Set: 11 crystals that contain vanadium. Quantities: net spin moment per atom and formation energy. Source: r2SCAN calculations in VASP.

```json
[
  {"crystal": "MgVO2 (C2/m)", "net moment per atom (μB)": 0.0, "formation energy (eV/atom)": -2.642},
  {"crystal": "TiVO4 (Pmc2_1)", "net moment per atom (μB)": 0.2, "formation energy (eV/atom)": -2.952},
  {"crystal": "TiVO4 (Cm)", "net moment per atom (μB)": 0.2, "formation energy (eV/atom)": -3.003},
  {"crystal": "HfV3O8 (C222)", "net moment per atom (μB)": 0.2, "formation energy (eV/atom)": -2.890},
  {"crystal": "TiV7O16 (P1)", "net moment per atom (μB)": 0.3, "formation energy (eV/atom)": -2.741},
  {"crystal": "VPtSi (half-Heusler)", "net moment per atom (μB)": 0.3, "formation energy (eV/atom)": -0.561},
  {"crystal": "NbV3Se8 (C2/m)", "net moment per atom (μB)": 0.3, "formation energy (eV/atom)": -0.801},
  {"crystal": "Zr3V2N5 (Immm)", "net moment per atom (μB)": 0.4, "formation energy (eV/atom)": -1.672},
  {"crystal": "V2Co4Si3Ge (Amm2)", "net moment per atom (μB)": 0.5, "formation energy (eV/atom)": -0.197},
  {"crystal": "VCo2SiGe (Cmcm)", "net moment per atom (μB)": 0.6, "formation energy (eV/atom)": -0.118},
  {"crystal": "VNiO3 (R-3)", "net moment per atom (μB)": 0.6, "formation energy (eV/atom)": -2.056}
]
```

The formation energy spans from -3.003 eV/atom for TiVO4 (Cm) to -0.118 eV/atom for VCo2SiGe. In most cases, where the net spin moment per atom is larger, the formation energy is higher. Not all pairs follow the trend. VNiO3 has a larger net spin moment per atom than VPtSi (0.6 μB vs. 0.3 μB). Its formation energy is lower, though: -2.056 eV/atom vs. -0.561 eV/atom. Split the table by whether the crystals contain silicon. The 3 that do have a mean formation energy of -0.292 eV/atom. The others have -2.345 eV/atom.